Substitution energy and maximum gap near the Fermi level of arsenic-doped crystals

All entries are calculated values: the substitution energy and maximum gap near the Fermi level of 15 arsenic-doped crystals, computed with PBEsol using VASP.

| crystal | crystal structure | defect | substitution energy (eV) | max. gap near the Fermi level (eV) |
|---|---|---|---|---|
| InSb3Te6 | – | As-doped, sheet, cell of 20 atoms | 0.730 | 0.3 |
| Mg2Zn3Te5 | R3m | As-doped, cell of 40 atoms | 1.699 | 1.3 |
| Sb4SeS5 | P2_1/m | As-doped, cell of 40 atoms | 1.385 | 0.8 |
| Pb5Te2Se2S | R3m | As-doped, cell of 30 atoms | 1.227 | 0.2 |
| BiSb3Te6 | – | As-doped, sheet, cell of 30 atoms | 0.679 | 0.3 |
| GaP | zinc blende | As-doped, cell of 32 atoms | 0.226 | 1.4 |
| KPTeH2O3 | Cm | As-doped, cell of 32 atoms | 2.520 | 1.9 |
| GaAlP2 | P-4m2 | As-doped, cell of 32 atoms | 0.271 | 1.4 |
| ZrSn3S8 | R-3m | As-doped, cell of 24 atoms | 1.704 | 0.4 |
| K3BiO3 | P2_13 | As-doped, cell of 28 atoms | -1.309 | 2.7 |
| Si3Ge5 | P-43m | As-doped, cell of 32 atoms | 0.565 | 0.2 |
| AgBC4N4 | P-43m | As-doped, cell of 40 atoms | 2.711 | 1.5 |
| Zn2TeSe | R3m | As-doped, cell of 28 atoms | 1.595 | 0.7 |
| AlGa3P4 | P-42m | As-doped, +2.4% biaxial strain in the (001) plane, cell of 32 atoms | 0.190 | 1.2 |
| Zn2SeS | R3m | As-doped, cell of 28 atoms | 2.400 | 1.2 |

Among these crystals, As-doped AgBC4N4 has the highest substitution energy (2.711 eV) and As-doped K3BiO3 the lowest substitution energy (-1.309 eV). Neither a rising nor a falling trend of the maximum gap near the Fermi level with the substitution energy can be identified in these data.